### Calculated longitudinal speed of sound, Young's modulus and formation energy for crystals of space group R-3m

Each row is one of 6 crystals of space group R-3m. The columns give longitudinal speed of sound, Young's modulus and formation energy. Every value was calculated with PBE, using VASP.

| crystal | longitudinal speed of sound (km/s) | Young's modulus (GPa) | formation energy (eV/atom) |
|---|---|---|---|
| AuPt | 3.59 | 125.1 | 0.03 |
| Hg2SeS | 3.01 | 45.9 | 0.01 |
| AlCuO2 | 7.42 | 204.6 | −2.08 |
| CaGe2 | 4.65 | 78.7 | −0.48 |
| Ta2VB6 | 7.58 | 504.3 | −0.67 |
| CsRbH2 | 2.60 | 18.2 | −0.16 |

The trend is negative. A higher longitudinal speed of sound usually comes with a lower formation energy. AuPt goes against this trend. Its longitudinal speed of sound is higher than that of CsRbH2, 3.59 km/s against 2.60 km/s. Yet its formation energy is higher, 0.03 eV/atom against −0.16 eV/atom. No crystal here exceeds AuPt in formation energy, at 0.03 eV/atom. None falls below AlCuO2, at −2.08 eV/atom.